# Crystals of space group Pmmm: calculated lattice parameter a, formation energy and lattice parameter b

The table below lists the lattice parameter a, formation energy and lattice parameter b of 8 crystals of space group Pmmm, calculated with vdW-DF-cx in VASP.

```
crystal	a (Å)	formation energy (eV/atom)	b (Å)
Ti2SiGe	3.63	-0.55	3.77
FeCoNiPt	3.59	-0.13	3.62
FeCoNiPd	3.57	-0.01	3.59
MnFeCoNi	3.46	0.04	3.46
MnFe2Co	2.77	0.05	3.97
Mn2Fe4CoNi	2.81	0.07	3.96
MnFe2Ni	2.87	0.10	3.93
CoNiPtRu	3.55	0.10	3.70
```

The formation energy tends to be lower where the lattice parameter a is larger, although the trend is not strict. One departure from the trend involves CoNiPtRu and MnFe2Co: CoNiPtRu has the larger lattice parameter a of the two (3.55 Å versus 2.77 Å) but the higher formation energy (0.10 eV/atom versus 0.05 eV/atom). Separating the 4 crystals that contain manganese from the others gives mean values of the formation energy of 0.07 eV/atom and -0.15 eV/atom, respectively.